The values in the table below are the minimum optical phonon frequency and mean nearest-neighbour distance of 10 crystals of three elements, calculated with PET-OMAD-S using UPET.

| crystal | min. optical phonon at Γ (cm⁻¹) | mean nearest-neighbour distance (Å) |
|---|---|---|
| Al2InAs3 (Imm2) | 60 | 2.482 |
| Ta6CN2 (P312) | 103 | 2.149 |
| ScInN2 (Pna2_1) | 91 | 2.105 |
| AlCuPt2 (P4/mmm) | 98 | 2.637 |
| V6PN2 (P312) | 139 | 2.015 |
| BiSbSe3 (Immm) | -51 | 2.870 |
| MoSnSe4 (I-4) | 15 | 2.403 |
| Ti4B3C (Pm) | 260 | 2.035 |
| MgTiO3 (R-3) | 214 | 1.898 |
| ZrTi2C3 (Immm) | 236 | 2.175 |

The highest minimum optical phonon frequency belongs to Ti4B3C and the lowest minimum optical phonon frequency belongs to BiSbSe3, with values of 260 cm⁻¹ and -51 cm⁻¹. The mean nearest-neighbour distance tends to move opposite to the minimum optical phonon frequency, in the sense that crystals whose minimum optical phonon frequency is higher mostly have a smaller mean nearest-neighbour distance. Not every pair fits, though. AlCuPt2 has a minimum optical phonon frequency of 98 cm⁻¹ and MoSnSe4 one of 15 cm⁻¹, so AlCuPt2 is the one with the higher minimum optical phonon frequency, and still its mean nearest-neighbour distance of 2.637 Å is larger than the 2.403 Å of MoSnSe4. Ti4B3C and MgTiO3 go against it too, since Ti4B3C has the higher minimum optical phonon frequency (260 cm⁻¹ against 214 cm⁻¹) and yet its mean nearest-neighbour distance is larger than that of MgTiO3 (2.035 Å against 1.898 Å). If you separate out the 3 crystals that contain titanium, their mean minimum optical phonon frequency is 237 cm⁻¹, against 65 cm⁻¹ for the remaining ones. In the phonon table, any negative frequency should be read as an imaginary one. Where one appears, the structure is not stable in this form.